### Table: ionisation energy and electron affinity for sheets that contain selenium

Each row of the table is one of 9 sheets that contain selenium. The ionisation energy and electron affinity are given for each. The calculations used HSE06@PBE and were run in GPAW. The structures used here were not relaxed with the same method. They had been relaxed with rVV10 first.

| crystal | form | ionisation energy (eV) | electron affinity (eV) |
|---|---|---|---|
| Cd2AsPSe6 | 4 layers | 6.39 | 4.7 |
| Sb2Se3 | single layer | 5.62 | 4.3 |
| MoSe2 | 3 layers | 5.19 | 3.7 |
| Ge2SeS | 4 layers | 5.08 | 3.4 |
| SnSe | 2 layers | 4.67 | 3.4 |
| GeSe | 2 layers | 5.02 | 3.4 |
| WSe2 | single layer | 5.31 | 3.2 |
| WTeSe | 2 layers | 4.34 | 3.0 |
| PbSeO3 | 3 layers | 6.71 | 2.7 |

Which crystal has the highest ionisation energy? It is PbSeO3, at 6.71 eV. The lowest belongs to WTeSe, at 4.34 eV. Look at the ionisation energy and electron affinity columns side by side. No clear trend appears in this set.